We report the lattice parameter a and density of 7 crystals with the zinc-blende structure. All values were computed with r2SCAN in VASP 6.6.1.

| crystal | a (Å) | density (g/cm³) |
|---|---|---|
| TaO | 4.773 | 12.03 |
| BAs | 4.786 | 5.19 |
| GaF | 5.584 | 3.38 |
| PbO | 5.604 | 8.42 |
| WSe | 6.035 | 7.94 |
| GaSb | 6.134 | 5.51 |
| InSb | 6.560 | 5.57 |

The table gives no clear link between the density and the lattice parameter a.